The following table contains the longitudinal speed of sound and bulk modulus of 16 crystals that contain aluminium. All values are calculated, using PET-OMat-S in UPET.

\begin{tabular}{lrrr}
\hline
crystal & structure & longitudinal speed of sound (km/s) & bulk modulus (GPa) \\
\hline
Al2GaTe2S2 & Pm & 3.292 & 24.2 \\
AlGa2InSb4 & P-4m2 & 3.831 & 41.8 \\
Li2AlGa2Sn & Cm & 3.986 & 42.8 \\
AlIn4Sb2P3 & R3m & 4.127 & 48.7 \\
Al3InSb3As & R3m & 4.380 & 49.0 \\
Al3GaSbAs3 & Amm2 & 5.081 & 58.4 \\
Al6Co & Immm & 6.351 & 95.0 \\
Al4CuRh & P4/mmm & 6.085 & 108.3 \\
TiAl5AgMo & P4/mmm & 6.354 & 118.7 \\
AlBAsN & R3m & 8.090 & 142.2 \\
VAlC2 & R3m & 8.218 & 163.7 \\
Al2CoNi & P2/m & 6.529 & 164.2 \\
YScAlN3 & P3m1 & 8.190 & 185.6 \\
AlN & P6\_3/mmc & 10.224 & 199.5 \\
YAl10InN12 & P-1 & 9.493 & 221.6 \\
CrAlMo4N6 & R3 & 8.184 & 310.7 \\
\hline
\end{tabular}

The highest bulk modulus in the table belongs to CrAlMo4N6, at 310.7 GPa. The lowest belongs to Al2GaTe2S2, at 24.2 GPa. Crystals with a higher bulk modulus tend to have a higher longitudinal speed of sound as well. The tendency does not hold for CrAlMo4N6 and VAlC2. Although the bulk modulus of CrAlMo4N6 is higher (310.7 GPa, compared with 163.7 GPa), its longitudinal speed of sound of 8.184 km/s is lower than the 8.218 km/s of VAlC2.